Here we look at 10 point defects in crystals that contain tungsten. Their outward shift of the neighbours and maximum shift of a host atom were calculated with PET-OMAD-S, using UPET, and are given in the table.

```
crystal,crystal structure,defect,mean outward shift of neighbours (Å),max. shift of a host atom (Å)
W3MoO12,P4mm,"Mo-on-W antisite (site 1 of 3), cell of 32 atoms",-0.01,0.013
PtIrW2,Pmm2,"Pt-on-W antisite (site 2 of 2), cell of 32 atoms",0.01,0.026
WMo3,R-3m,"Mo vacancy, cell of 31 atoms",-0.03,0.028
WB,Cmcm,"B vacancy, cell of 27 atoms",-0.02,0.029
HfWC,P3m1,"C vacancy, cell of 26 atoms",0.03,0.058
TaWMoP3,P3m1,"Mo vacancy, cell of 23 atoms",-0.06,0.062
W4MoN5,P-6m2,"N vacancy (site 2 of 3), cell of 39 atoms",-0.04,0.066
Ti2TaWN2,P4mm,"Ti vacancy (site 1 of 2), cell of 23 atoms",0.07,0.103
ReWO6,P4/mmm,"Re vacancy, cell of 31 atoms",0.07,0.175
MgW,Cmmm,"W vacancy, −1.5% biaxial strain in the (001) plane, cell of 35 atoms",-0.03,0.199
```

The W vacancy in MgW comes out with the largest maximum shift of a host atom in the table, 0.199 Å, while the Mo-on-W antisite in W3MoO12 has the smallest, 0.013 Å. We looked for a link between the maximum shift of a host atom and the outward shift of the neighbours, but in this table there is no clear one. For the 4 crystals in the table that contain molybdenum, the mean maximum shift of a host atom comes to 0.042 Å. For all the others it is 0.098 Å.